Each row is one of 11 crystals that contain niobium, and the columns give the volume per atom and formation energy. The numbers are calculated, using PBEsol as implemented in VASP.

```
crystal	volume per atom (Å³)	formation energy (eV/atom)
TaNbAs2 (P3m1)	18.065	0.12
TaNbAl12W2 (Pmmm)	15.251	-0.24
TiNbSiGe (Pmm2)	15.477	-0.47
Nb4BTe2C (P-3m1)	16.121	-0.51
ZrNb3C4 (Pm-3m)	11.381	-0.71
Ta3NbAs2P2 (Cm)	16.281	-0.83
TaNbV2P4 (Cm)	14.267	-0.96
Zr4Nb2C3N3 (Pm)	11.718	-1.36
Ta3NbN4 (Imm2)	10.454	-1.37
HfTaNbN3 (P3m1)	10.754	-1.43
NbPb2PO6 (Pmm2)	13.941	-1.77
```

Of all the crystals here, TaNbAs2 has the highest formation energy, at 0.12 eV/atom, and NbPb2PO6 has the lowest, at -1.77 eV/atom. The formation energy and the volume per atom mostly go up together here. Where the formation energy is higher, the volume per atom is usually larger too. Not every pair fits. For TaNbAl12W2 the formation energy is -0.24 eV/atom and for Ta3NbAs2P2 it is -0.83 eV/atom, so TaNbAl12W2 is ahead there. Its volume per atom, however, is smaller: 15.251 Å³ for TaNbAl12W2, 16.281 Å³ for Ta3NbAs2P2. Comparing ZrNb3C4 with TaNbV2P4 likewise goes against the trend. With -0.71 eV/atom, ZrNb3C4 has a higher formation energy than TaNbV2P4 at -0.96 eV/atom, but ZrNb3C4 ends up with a volume per atom of 11.381 Å³, which is smaller than the 14.267 Å³ we get for TaNbV2P4. For the 3 crystals that contain nitrogen, the formation energy averages -1.39 eV/atom, compared with -0.67 eV/atom for the remaining ones.